17 crystals of three elements with their band gap and effective hole mass, calculated with r2SCAN in VASP 6.6.1. The structures used had been relaxed with PBE+D3(BJ). Mean atomic mass: from the formula, not from the calculations.

| crystal | structure | band gap (eV) | mean atomic mass (u) | hole mass (mₑ) |
|---|---|---|---|---|
| BiSbTe3 | P2/m | 0.34 | 142.7 | 0.065 |
| HfTiI8 | P2 | 1.22 | 124.2 | 0.588 |
| HfIN | R-3m | 1.20 | 106.5 | 0.543 |
| HfSeS | P3m1 | 0.87 | 96.5 | 0.332 |
| W4Se3S5 | Pm | 0.98 | 94.4 | 0.669 |
| Bi3SbS6 | R3m | 0.66 | 94.1 | 0.349 |
| CdPbO2 | P2_1/m | 1.15 | 87.9 | 0.878 |
| Sb4Se3S3 | Pmn2_1 | 1.08 | 82.0 | 1.489 |
| Sn3Se4S2 | Cm | 0.84 | 81.8 | 0.621 |
| W3MoS8 | Imm2 | 0.95 | 75.3 | 0.629 |
| WMoS4 | R3m | 0.93 | 68.0 | 0.630 |
| Cd3Sn5O8 | Imm2 | 0.33 | 66.2 | 0.477 |
| TiPtS4 | P2/m | 0.45 | 61.9 | 0.480 |
| Pd3P2S8 | P-3m1 | 1.64 | 49.1 | 1.233 |
| Sc2Zn2S5 | P-3m1 | 1.54 | 42.3 | 1.022 |
| Al4SeS3 | P-6m2 | 1.58 | 35.4 | 0.580 |
| ScGaO3 | P3m1 | 2.25 | 32.5 | 1.057 |

Effective hole mass ranges from 0.065 mₑ for BiSbTe3 to 1.489 mₑ for Sb4Se3S3. Crystals with a larger effective hole mass mostly have a larger band gap. W4Se3S5 and Al4SeS3 go against this. W4Se3S5 has the larger effective hole mass (0.669 mₑ against 0.580 mₑ) but a smaller band gap (0.98 eV against 1.58 eV). WMoS4 and HfIN are a further exception: WMoS4 has the larger effective hole mass (0.630 mₑ against 0.543 mₑ), yet its band gap is smaller (0.93 eV against 1.20 eV).